## Computed density of states near the Fermi level and Fermi velocity for a set of crystals of three elements

For 7 crystals of three elements, we report the density of states near the Fermi level and Fermi velocity as obtained from calculations with PBE, run in Quantum ESPRESSO 7.5. Structural relaxation was done in a separate, earlier step with r2SCAN, and the values here were computed on the resulting structures. The column with the mean atomic mass is taken from the formula of each crystal rather than from the calculations.

```
crystal	structure	DOS within 0.2 eV of the Fermi level (states/eV per atom)	mean atomic mass (u)	mean Fermi velocity (×10⁵ m/s)
TaGe2Sb	R3m	0.58	112	3.601
In2SbN	P-4m2	0.42	91	4.655
Rh2IrSn	I4/mmm	1.21	129	2.127
ZrWGe2	P-6m2	0.89	105	3.719
ZrTiN2	R-3m	0.40	42	6.565
ZnPbTe2	R-3m	0.18	132	5.603
Ti2CN	Pmm2	0.74	30	2.297
```

As a rule, though not without exceptions, the crystals whose density of states near the Fermi level is higher are those whose Fermi velocity is lower. An example that runs the other way is ZrWGe2, whose density of states near the Fermi level of 0.89 states/eV per atom is higher than the 0.58 states/eV per atom of TaGe2Sb, while its Fermi velocity, 3.719 ×10⁵ m/s, is higher than the 3.601 ×10⁵ m/s found for TaGe2Sb. The density of states near the Fermi level ranges from 0.18 states/eV per atom for ZnPbTe2 up to 1.21 states/eV per atom for Rh2IrSn.